### The electron affinity, minimum direct gap and ionisation energy of films that contain lead from calculation

The calculations used HSE06@PBE as implemented in GPAW. They were carried out for 8 films that contain lead. The table gives the resulting electron affinity, minimum direct gap and ionisation energy. The geometries come from a prior relaxation with r2SCAN.

```
crystal,crystal structure,film,electron affinity (eV),minimum direct gap (eV),ionisation energy (eV)
Pb6Te5Se(10-10),P-3m1,7.8 Å,4.000,1.1,5.08
PbSO3(010),P2_1/m,8.0 Å,3.128,3.7,6.78
HgPbS2(11-20),R3m,4.1 Å,3.017,2.9,5.74
PbSe(001),rock salt,9.2 Å,3.533,1.2,4.78
SnPbTeSe(11-20),R3m,8.8 Å,3.524,1.4,4.82
CdPbTeS(11-20),R3m,8.4 Å,3.499,2.2,5.29
MgPbS2(010),Pmmn,8.5 Å,2.973,2.2,4.92
PbSbAsO6(11-20),P312,5.2 Å,3.158,4.8,7.85
```

No crystal in the table exceeds the electron affinity of Pb6Te5Se(10-10), which is 4.000 eV. None falls below that of MgPbS2(010), which is 2.973 eV. The table shows a tendency. A larger minimum direct gap usually comes with a smaller electron affinity. PbSbAsO6(11-20) and MgPbS2(010) go against this tendency. PbSbAsO6(11-20) has the larger minimum direct gap, 4.8 eV against 2.2 eV. Yet its electron affinity is larger, 3.158 eV against 2.973 eV. The mean electron affinity is 3.686 eV for the 3 crystals that contain selenium. For the rest it is 3.155 eV.